**Crystals of four elements: minimum direct gap and effective electron mass**

For 8 crystals of four elements, we calculated minimum direct gap and effective electron mass with revTPSS, using VASP. The results are given in the following table. Structural relaxation had been done separately, with PBEsol, prior to the calculations reported here. Note on the table: the mean atomic mass follows from the formula and is not an output of the calculations.

| crystal | structure | mean atomic mass (u) | minimum direct gap (eV) | electron mass (mₑ) |
|---|---|---|---|---|
| LaScSi2O7 | C2 | 32.0 | 5.13 | 1.9 |
| Sr2ZrHfO6 | I4/m | 54.1 | 4.06 | 0.7 |
| BaSrZr2O6 | Pmm2 | 50.3 | 3.62 | 0.6 |
| SrHfAl2O6 | P4/mmm | 41.6 | 2.80 | 0.5 |
| HfTi2SiO8 | Pmm2 | 35.9 | 2.19 | 0.8 |
| SiGeSn2O8 | I-4 | 38.8 | 1.81 | 0.2 |
| Sc2AlIn3N6 | Amm2 | 45.4 | 1.61 | 0.2 |
| Sc3GaIn2N6 | P3m1 | 43.2 | 1.19 | 0.4 |

The minimum direct gap ranges from 1.19 eV for Sc3GaIn2N6 to 5.13 eV for LaScSi2O7. There is a general tendency for the effective electron mass to be larger in crystals whose minimum direct gap is larger. Not every pair follows the rule. For BaSrZr2O6 the minimum direct gap is 3.62 eV and for HfTi2SiO8 it is 2.19 eV, yet the effective electron mass of BaSrZr2O6 (0.6 mₑ) is smaller than that of HfTi2SiO8 (0.8 mₑ).